**Minimum direct gaps of crystals of space group P6_3/mmc**

This table holds calculated values of the minimum direct gaps for 9 crystals of space group P6_3/mmc. The calculations were done in VASP at the mBJ level. The crystal structures used here had been relaxed beforehand with r2SCAN. Unlike the other columns, the mean atomic mass needs no calculation of the crystal. The formula fixes it.

```
crystal    minimum direct gap (eV)  mean atomic mass (u)
MoN2                          1.27                  41.3
AlInCd2O5                     1.86                  49.6
ScZn4AlO7                     3.64                  34.3
ScInO3                        4.25                  41.6
LuGaO3                        4.59                  58.5
CaHfO3                        5.22                  53.3
SrHfO3                        5.22                  62.8
ScGaO3                        5.24                  32.5
ScAlO3                        5.85                  24.0
```

In this table, the mean atomic mass and the minimum direct gap show no clear relation to each other. For ScAlO3 5.85 eV, ScGaO3 5.24 eV, ScInO3 4.25 eV, which differ only in one element from the same group, the minimum direct gap decreases from each crystal to the next.

ScAlO3 has the largest minimum direct gap of the table, 5.85 eV. At the other end is MoN2, with 1.27 eV. MoN2 and ScInO3 have nearly the same mean atomic mass (41.3 u and 41.6 u), yet their values of minimum direct gap differ clearly: 1.27 eV against 4.25 eV.